# Computed basal-plane Drude plasma energy, basal-plane product of resistivity and mean free path and Poisson's ratio of selected crystals of space group I4/mmm

For each of 8 crystals of space group I4/mmm, the table records the basal-plane Drude plasma energy, basal-plane product of resistivity and mean free path and Poisson's ratio as calculated with PBEsol in Quantum ESPRESSO.

| crystal | basal-plane Drude plasma energy (eV) | basal-plane product of resistivity and mean free path (×10⁻¹⁶ Ω m²) | Poisson's ratio |
|---|---|---|---|
| Al3Ag | 10.34 | 6.5 | 0.372 |
| TaW2 | 7.08 | 9.2 | 0.302 |
| Al3W2 | 4.76 | 11.3 | 0.326 |
| HfNi2Si2 | 4.69 | 11.8 | 0.309 |
| LaNi2Si2 | 4.24 | 12.1 | 0.295 |
| BaRh2P2 | 4.40 | 12.6 | 0.269 |
| LaNi2P2 | 3.87 | 16.7 | 0.244 |
| BaAl4 | 4.42 | 19.4 | 0.245 |

- There is a general tendency for the Poisson's ratio to be lower in crystals with a larger basal-plane product of resistivity and mean free path.
- Compared with TaW2, Al3W2 has the larger basal-plane product of resistivity and mean free path (11.3 ×10⁻¹⁶ Ω m² against 9.2 ×10⁻¹⁶ Ω m²) and yet the higher Poisson's ratio (0.326 against 0.302).
- At one end of the range stands Al3Ag, with a Poisson's ratio of 0.372. At the other stands LaNi2P2, with 0.244.